Crystals of three elements, calculated longitudinal speed of sound, Young's modulus and volume per atom

Below are longitudinal speed of sound, Young's modulus and volume per atom for 10 crystals of three elements. These are calculated values, obtained with PET-MAD-S 1.6 in UPET 0.3.1.

| crystal | structure | longitudinal speed of sound (km/s) | Young's modulus (GPa) | volume per atom (Å³) |
|---|---|---|---|---|
| BaSbH | R3m | 3.18 | 39.1 | 30.254 |
| Mg4CdSe5 | R3m | 4.35 | 46.4 | 26.866 |
| CuScO2 | P6_3/mmc | 6.85 | 140.0 | 12.704 |
| RuMoGe | P-6m2 | 5.49 | 216.2 | 14.563 |
| WSi3C4 | P3m1 | 8.19 | 338.1 | 10.877 |
| Pt2PN3 | P2_1 | 5.99 | 355.9 | 10.981 |
| HfTi4N5 | Immm | 7.75 | 367.4 | 10.017 |
| TiV2C3 | Immm | 9.07 | 402.3 | 9.312 |
| ZrHf4C5 | Immm | 6.25 | 406.5 | 12.629 |
| TaNbN2 | C2 | 6.76 | 425.5 | 11.470 |

A higher longitudinal speed of sound tends to go with a smaller volume per atom. This is a tendency, not a strict rule. Compare CuScO2 with Pt2PN3. The longitudinal speed of sound is 6.85 km/s for CuScO2 and 5.99 km/s for Pt2PN3. The volume per atom is 12.704 Å³ for CuScO2 and 10.981 Å³ for Pt2PN3, so CuScO2 has the larger volume per atom despite its higher longitudinal speed of sound. Of all crystals listed, TiV2C3 has the highest longitudinal speed of sound (9.07 km/s) and BaSbH the lowest (3.18 km/s).